Crystals of space group P422 that contain copper: density, formation energy and lattice parameter a

We calculated the density, formation energy and lattice parameter a of 6 crystals of space group P422 that contain copper. The method was PBE, and the program was VASP.

| crystal | density (g/cm³) | formation energy (eV/atom) | a (Å) |
|---|---|---|---|
| Mn2In8CuAu | 8.335 | 0.02 | 6.827 |
| Mn2ZnIn8Cu | 7.576 | 0.06 | 6.770 |
| Mn2In8CuAg | 7.734 | 0.05 | 6.705 |
| In8CoCuPd2 | 8.489 | -0.17 | 6.638 |
| Mn2In8NiCu | 7.806 | 0.01 | 6.563 |
| Al8Cu2PtIr | 6.507 | -0.44 | 6.104 |

The lattice parameter a of Mn2In8CuAu is the largest in this set, at 6.827 Å. At the other end, Al8Cu2PtIr has a lattice parameter a of 6.104 Å. In this table, formation energy and lattice parameter a mostly rise together. A few crystals may depart from this. Compare Mn2ZnIn8Cu with Mn2In8CuAu. The formation energy is 0.06 eV/atom for Mn2ZnIn8Cu and 0.02 eV/atom for Mn2In8CuAu. The lattice parameter a, however, is 6.770 Å for Mn2ZnIn8Cu and 6.827 Å for Mn2In8CuAu, so that of Mn2ZnIn8Cu is smaller. The calculations do not establish that each crystal can be made. Some of the crystals exist only on paper.